### Calculated band gap, Debye temperature and longitudinal speed of sound of crystals that contain lithium

Listed below are 12 crystals that contain lithium with their band gap, Debye temperature and longitudinal speed of sound, as obtained from PBEsol calculations in Quantum ESPRESSO 7.5.

```
crystal               band gap (eV)  elastic Debye temperature (K)  longitudinal speed of sound (km/s)
CsLiO (Cmcm)                   1.67                         129.65                                2.81
CsLi3Br4 (Pm-3m)               2.95                         177.17                                3.10
Li3P (Fm-3m)                   1.48                         682.30                                7.68
NaLi2F3 (Immm)                 7.39                         561.98                                6.33
CsRbLiInCl6 (F-43m)            2.87                         216.11                                3.44
BaLi (CsCl type)               0.00                         149.94                                2.62
K4Li4Te3S (I4mm)               2.48                         228.45                                3.54
LiCdN (half-Heusler)           0.00                         324.08                                4.82
NaLiN2O6 (R-3)                 3.02                         429.67                                5.10
LiRePb2O6 (Fm-3m)              1.25                         304.31                                4.14
LiLa3 (Cu3Au type)             0.00                         142.71                                2.71
LiAlO2 (R-3m)                  6.34                         922.12                                9.25
```

Of all entries, LiAlO2 has the highest longitudinal speed of sound, 9.25 km/s, and BaLi the lowest longitudinal speed of sound, 2.62 km/s. Crystals with a higher Debye temperature tend to have a higher longitudinal speed of sound.

Against the trend, BaLi, although its Debye temperature (149.94 K) is higher than that of CsLiO (129.65 K), has a longitudinal speed of sound of 2.62 km/s, which is lower than the 2.81 km/s of CsLiO. Splitting the table into the 3 crystals that contain caesium and the rest gives a mean longitudinal speed of sound of 3.12 km/s for the first group and 5.13 km/s for the second.